Computed values of bulk modulus, Young's modulus and mean nearest-neighbour distance in elemental crystals

Each row of the table is one of 6 elemental crystals. The columns hold bulk modulus, Young's modulus and mean nearest-neighbour distance. These were obtained from calculations with revPBE in ABINIT.

| crystal | bulk modulus (GPa) | Young's modulus (GPa) | mean nearest-neighbour distance (Å) |
|---|---|---|---|
| Ba (bcc) | 7.18 | 13.3 | 4.4300 |
| Sr (bcc) | 10.52 | 12.0 | 4.2043 |
| Si (diamond) | 86.36 | 151.0 | 2.3779 |
| Mo (bcc) | 252.93 | 303.0 | 2.7463 |
| W (bcc) | 297.50 | 376.7 | 2.7644 |
| C (diamond) | 434.29 | 1114.3 | 1.5508 |

Of all crystals in the table, C has the highest Young's modulus, with 1114.3 GPa. Sr has the lowest, with 12.0 GPa. As a rule, the bulk modulus is higher in crystals whose Young's modulus is higher. Compare Ba with Sr. The Young's modulus is 13.3 GPa for Ba and 12.0 GPa for Sr, so it is higher for Ba. The bulk modulus is 7.18 GPa for Ba and 10.52 GPa for Sr, which is lower for Ba.